Using PBE as implemented in VASP, the formation energies of 11 crystals of space group P2_1/m were calculated. The results are shown below. The mean atomic mass is taken from the formula of each crystal, not from the calculations.

```
crystal     mean atomic mass (u)  formation energy (eV/atom)
MgZn2O3                     33.8                       -1.77
ZrHfPtP                    123.9                       -1.14
ZrHfNiP                     89.8                       -0.99
Y3Ni4Ge6                    72.1                       -0.70
CoNi3Si4                    43.4                       -0.52
Ni3PdSi4                    49.4                       -0.49
TiVSi4                      35.2                       -0.42
Al2Ni                       37.6                       -0.31
Ti4CoNiCu2                  54.5                       -0.18
VIn2AgP7                    55.0                       -0.02
CuAg2Sn                     99.5                        0.03
```

No clear connection between the formation energy and the mean atomic mass can be seen among these crystals. At 0.03 eV/atom, the formation energy of CuAg2Sn is the highest listed here. The lowest value, -1.77 eV/atom, is that of MgZn2O3.

Whether each of these crystals can actually be made is not decided by such calculations, and some exist only on paper.